**Density, volume per atom and Poisson's ratio of crystals that contain magnesium**

This table gives calculated values of density, volume per atom and Poisson's ratio for 13 crystals that contain magnesium. The calculations were done with MACE-MPA-0+D3(BJ) in MACE 0.3.16.

| crystal | structure | density (g/cm³) | volume per atom (Å³) | Poisson's ratio |
|---|---|---|---|---|
| MgZnH4O4 | C2/m | 3.2 | 8.1 | 0.25 |
| Mg3H4O5 | P-3m1 | 2.6 | 8.3 | 0.25 |
| Mg4Zn3O7 | Imm2 | 5.0 | 9.6 | 0.27 |
| Mg2ZnBe2O5 | Imm2 | 3.7 | 9.6 | 0.30 |
| Mg4GeSnO8 | P2/m | 4.7 | 10.6 | 0.24 |
| Mg3ZnSi2Ge2O12 | P1 | 4.1 | 10.7 | 0.26 |
| Mg3Zn2CdO6 | Cm | 4.5 | 12.6 | 0.37 |
| MgHgO2 | R-3m | 7.9 | 13.5 | 0.36 |
| Mg3CdO4 | Amm2 | 3.8 | 13.5 | 0.37 |
| MgIn4CdO8 | F-43m | 6.3 | 13.6 | 0.33 |
| MgSnS2 | I4mm | 4.1 | 20.9 | 0.34 |
| MgHgS2 | P3m1 | 5.0 | 24.2 | 0.39 |
| MgSe | zinc blende | 3.3 | 26.1 | 0.35 |

As a rule, crystals with a larger volume per atom also have a higher Poisson's ratio, though there are exceptions. Compare MgSnS2 with Mg3Zn2CdO6. Although MgSnS2 has the larger volume per atom of the two (20.9 Å³ and 12.6 Å³), its Poisson's ratio of 0.34 is lower than the 0.37 of Mg3Zn2CdO6. Averaged over the 10 crystals that contain oxygen, the Poisson's ratio is 0.30, compared with 0.36 for the remaining crystals. Of the crystals in the table, MgHgS2 has the highest Poisson's ratio, at 0.39, and Mg4GeSnO8 has the lowest, at 0.24.